**Calculated densities of states near the Fermi level of crystals that contain nitrogen**

We computed the densities of states near the Fermi level of 8 crystals that contain nitrogen with HISS+SOC in the unnamed code. The values are listed below. Before these calculations, the structures were relaxed with a different method, r2SCAN. No calculation is needed for the mean atomic mass, which follows from the formula.

| crystal | structure | DOS within 0.2 eV of the Fermi level (states/eV per atom) | mean atomic mass (u) |
|---|---|---|---|
| Ta2VN3 | Amm2 | 0.03 | 75.81 |
| NbN | NiAs type | 0.12 | 53.46 |
| Ta2WN3 | Amm2 | 0.25 | 97.96 |
| Ti3TaAl2N2 | P3m1 | 0.30 | 50.82 |
| TiTa2N3 | Amm2 | 0.31 | 75.30 |
| Ti3NbAl2N2 | P3m1 | 0.32 | 39.81 |
| Ti3VAl2N2 | P3m1 | 0.35 | 34.57 |
| Ti3Al2RuN2 | P3m1 | 0.36 | 40.83 |

Looking down the table, one sees that the mean atomic mass mostly runs opposite to the density of states near the Fermi level: crystals with a higher density of states near the Fermi level usually have a lower mean atomic mass. A comparison of Ta2WN3 with Ta2VN3 runs against this tendency: Ta2WN3 has a higher density of states near the Fermi level (0.25 states/eV per atom against 0.03 states/eV per atom), and yet its mean atomic mass, 97.96 u, is higher than the 75.81 u of Ta2VN3. The series Ti3VAl2N2 0.35 states/eV per atom, Ti3NbAl2N2 0.32 states/eV per atom, Ti3TaAl2N2 0.30 states/eV per atom differs in a single element, taken from successive rows of one group, and the density of states near the Fermi level drops steadily along it.